# Calculated density, mean nearest-neighbour distance and formation energy of crystals that contain indium

The following table gives the calculated density, mean nearest-neighbour distance and formation energy for each of 6 crystals that contain indium. All values were obtained with PBEsol+D3(BJ) in SIESTA.

```
crystal,structure,density (g/cm³),mean nearest-neighbour distance (Å),formation energy (eV/atom)
MgIn2S4,spinel,4.10,2.50,-0.983
MgZnIn4S8,F-43m,4.42,2.46,-0.863
ZnIn2S4,spinel,4.75,2.43,-0.747
InN,zinc blende,6.87,2.16,-0.194
In5As2P3,R3m,5.17,2.56,-0.143
AlIn2SbAs2,Imm2,5.21,2.59,-0.129
```

Among these crystals, AlIn2SbAs2 has the highest formation energy and MgIn2S4 the lowest. A higher formation energy is generally accompanied by a higher density in this table.

One exception is In5As2P3. Its formation energy of -0.143 eV/atom exceeds the -0.194 eV/atom of InN, while its density, at 5.17 g/cm³, is lower than that of InN, at 6.87 g/cm³. If we separate the 3 crystals that contain sulfur from the rest, we find a mean formation energy of -0.864 eV/atom for them and of -0.155 eV/atom for the others.